We ran PBEsol calculations in VASP 6.6.1 for 17 films with (010) faces that contain oxygen and report their mean nearest-neighbour distance, surface energy and minimum direct gap in the following table.

```
crystal         crystal structure    film  mean nearest-neighbour distance (Å)  surface energy (J/m²)  minimum direct gap (eV)
HfO2(010)                  P2_1/c  10.3 Å                                 2.02                  2.712                    1.887
Al2SiGeO7(010)                 Cm   3.9 Å                                 1.76                  2.204                    1.181
ScOF(010)                  P2_1/c  10.2 Å                                 2.02                  2.046                    2.679
Li2AlGaO4(010)               C2/m   4.3 Å                                 1.87                  1.998                    2.030
HfSiO4(010)                  Cmmm  16.3 Å                                 1.85                  1.420                    1.351
NaSc2AgO4(010)               C2/m   4.8 Å                                 2.08                  1.415                    1.609
MgZn2O3(010)                 Imm2   4.8 Å                                 1.88                  1.105                    2.222
LiLa2TaO6(010)             P2_1/c   5.8 Å                                 2.00                  1.082                    3.456
Mg5ZnO6(010)                 Cmmm   6.3 Å                                 2.10                  0.997                    3.300
Zn2CdO3(010)                 Imm2   5.0 Å                                 1.92                  0.993                    1.248
Mg4ZnO5(010)                 Immm   8.4 Å                                 2.10                  0.966                    2.785
Hf2In2O7(010)                C2/m   4.5 Å                                 1.98                  0.959                    2.559
Y3AlO6(010)                    Cm   3.5 Å                                 1.97                  0.938                    2.988
Mg3Zn2O5(010)                Immm   4.2 Å                                 2.11                  0.901                    2.350
LaTaO4(010)                Cmc2_1   7.3 Å                                 2.02                  0.730                    3.204
HfTiO4(010)                P2_1/m   3.8 Å                                 1.85                  0.506                    4.138
Cs2BrClO6(010)                 Cm   6.4 Å                                 1.88                  0.150                    4.421
```

Cs2BrClO6(010) has the largest minimum direct gap in the table, 4.421 eV, and Al2SiGeO7(010) the smallest, 1.181 eV. In most cases, the crystal with the larger minimum direct gap has the lower surface energy. An example that does not fit is ScOF(010), whose minimum direct gap (2.679 eV) is larger than that of Zn2CdO3(010) (1.248 eV), although its surface energy (2.046 J/m²) is higher than that of Zn2CdO3(010) (0.993 J/m²).